Calculated values of bulk modulus, Poisson's ratio and longitudinal speed of sound for 17 crystals of two elements are collected in the table. The calculations used optB88-vdW in VASP 6.6.1.

| crystal | structure | bulk modulus (GPa) | Poisson's ratio | longitudinal speed of sound (km/s) |
|---|---|---|---|---|
| SnO2 | rutile | 185.70 | 0.30 | 6.69 |
| AlRh | CsCl type | 196.76 | 0.31 | 6.25 |
| NbMo2 | I4/mmm | 234.17 | 0.32 | 6.16 |
| HfN | rock salt | 277.30 | 0.26 | 5.95 |
| InN | rock salt | 161.21 | 0.25 | 5.94 |
| NbIr3 | Cu3Au type | 313.60 | 0.24 | 5.62 |
| FeRh | CsCl type | 203.40 | 0.34 | 5.55 |
| NbRe2 | I4/mmm | 295.43 | 0.32 | 5.35 |
| HfB | rock salt | 174.13 | 0.28 | 5.15 |
| TaMo | CsCl type | 233.49 | 0.34 | 5.01 |
| Li2Se | antifluorite | 34.56 | 0.19 | 4.98 |
| InP | wurtzite | 60.09 | 0.29 | 4.67 |
| Al2Au | antifluorite | 103.47 | 0.34 | 4.52 |
| GeTe | NiAs type | 47.41 | 0.25 | 3.82 |
| Zn3Pt | P-6m2 | 102.17 | 0.37 | 3.63 |
| YIn3 | Cu3Au type | 55.27 | 0.31 | 3.48 |
| GeTe | R3m | 34.43 | 0.23 | 3.35 |

Of the crystals in the table, NbIr3 has the highest bulk modulus, 313.60 GPa, and GeTe (R3m) the lowest bulk modulus, 34.43 GPa. A tendency is clear: where the bulk modulus is higher, the longitudinal speed of sound is mostly higher too. Against the trend, the longitudinal speed of sound of NbRe2 (5.35 km/s) is lower than that of SnO2 (6.69 km/s), even though the bulk modulus of NbRe2 is higher, 295.43 GPa against 185.70 GPa.